The density of states near the Fermi level and formation energy listed here for 15 crystals that contain copper are calculated values (PBE, SIESTA). The mean atomic mass is not a calculated result but follows from the formula.

```
crystal,structure,DOS within 0.2 eV of the Fermi level (states/eV per atom),formation energy (eV/atom),mean atomic mass (u)
CuRu3,P-6m2,0.753,0.12,91.69
TiCu,P4/nmm,0.619,-0.13,55.71
Ca2Cu3O5,Immm,0.494,-1.51,35.08
V2CuAuS4,P-6m2,0.478,-0.68,61.33
Cr2CuS4,C2/m,0.470,-0.53,42.25
Zr3Cu4Pb2,P-62m,0.454,-0.05,104.70
MgCu2SiSe4,P-3m1,0.445,-0.17,61.92
Ni3Cu3Sn2,R-3m,0.440,-0.01,75.52
Zn2NiCu,P4/mmm,0.415,-0.20,63.25
RbMnCuN2,P-4m2,0.379,-0.07,46.39
Cu2AgPt,I-4m2,0.339,-0.01,107.51
Al6CuIr,P-6m2,0.334,-0.31,52.21
Cu2PbP2Cl2,Fmm2,0.318,-0.22,66.73
Cu3Ag3Sn2,Pmm2,0.278,0.08,93.96
BaCaCu2O4,Amm2,0.193,-1.77,46.06
```

No crystal in the table exceeds CuRu3 in formation energy (0.12 eV/atom), and none falls below BaCaCu2O4 (-1.77 eV/atom). In this table, a higher formation energy usually comes with a higher mean atomic mass. The tendency fails for RbMnCuN2 compared with Cu2PbP2Cl2. Its formation energy is higher (-0.07 eV/atom against -0.22 eV/atom), but its mean atomic mass is lower (46.39 u against 66.73 u).